For 10 point defects in crystals that contain zirconium we have calculated the change in volume per atom, density of states near the Fermi level and distance to the site's neighbours with PBE, and the runs were done in Quantum ESPRESSO. The results are tabulated below.

| crystal | crystal structure | defect | change in volume (%) | DOS within 0.4 eV of the Fermi level (states/eV per atom) | mean distance to neighbours (Å) |
|---|---|---|---|---|---|
| LiYZrHf | P3m1 | 25% Ta | -1.941 | 1.094 | 3.1604 |
| ZrHfN2 | P3m1 | 25% Ta | -1.654 | 0.266 | 2.2383 |
| Zr4C3N | R-3m | 25% Hf | -0.926 | 0.172 | 2.3358 |
| ZrHfC2 | P4/mmm | N-doped, cell of 32 atoms | -0.400 | 0.153 | 2.3399 |
| Zr2FeCo3 | R-3m | 12.5% Na | 0.218 | 1.115 | 2.9192 |
| ZrN | I4/mmm | 12.5% C, −0.75% biaxial strain in the (001) plane | 0.496 | 0.312 | 2.2745 |
| ZrHf2CN | R3m | 25% B | 1.231 | 0.524 | 2.3317 |
| ZrTaC2 | R-3m | Y-doped, cell of 28 atoms | 1.265 | 0.275 | 2.3986 |
| Zr2HfTiN4 | Cmmm | 25% C | 1.605 | 0.324 | 2.2498 |
| ZrHfCN | R3m | 14.3% Bi | 2.547 | 0.237 | 2.4656 |

Of the crystals listed, Zr2FeCo3 with 12.5% Na has the highest density of states near the Fermi level, at 1.115 states/eV per atom, whilst N-doped ZrHfC2 has the lowest, at 0.153 states/eV per atom. As far as this table goes, knowing the distance to the site's neighbours of a crystal tells one little about its density of states near the Fermi level. Mean density of states near the Fermi level: 0.306 states/eV per atom for the 6 crystals that contain nitrogen, 0.659 states/eV per atom for all the others.